The workflow computed maximum atomic spin moment and surface energy for 7 films with (010) faces that contain cobalt. It used PBEsol as the method and VASP as the program. The results are collected in the following table.

```
crystal      crystal structure   film  max. spin moment of an atom (μB)  surface energy (J/m²)
CdCoF4(010)               Cmmm  3.5 Å                              2.72                    0.6
FeCoB(010)                Ima2  5.0 Å                              2.56                    3.6
Co4Rh(010)                Immm  7.0 Å                              1.84                    2.8
FeCoB2(010)             Pmc2_1  3.9 Å                              2.31                    3.3
CoNiRu(010)             P2_1/m  6.4 Å                              1.60                    2.9
FeCo(010)                 Cmme  4.0 Å                              2.66                    2.6
NaCoF4(010)               Cmmm  7.1 Å                              3.09                    0.2
```

Crystals with a higher surface energy mostly have a smaller maximum atomic spin moment. FeCoB(010) and Co4Rh(010) are an example of an exception. Although the surface energy of FeCoB(010) is higher, at 3.6 J/m² against 2.8 J/m², its maximum atomic spin moment is larger, at 2.56 μB against 1.84 μB. The maximum atomic spin moment ranges from 1.60 μB for CoNiRu(010) to 3.09 μB for NaCoF4(010).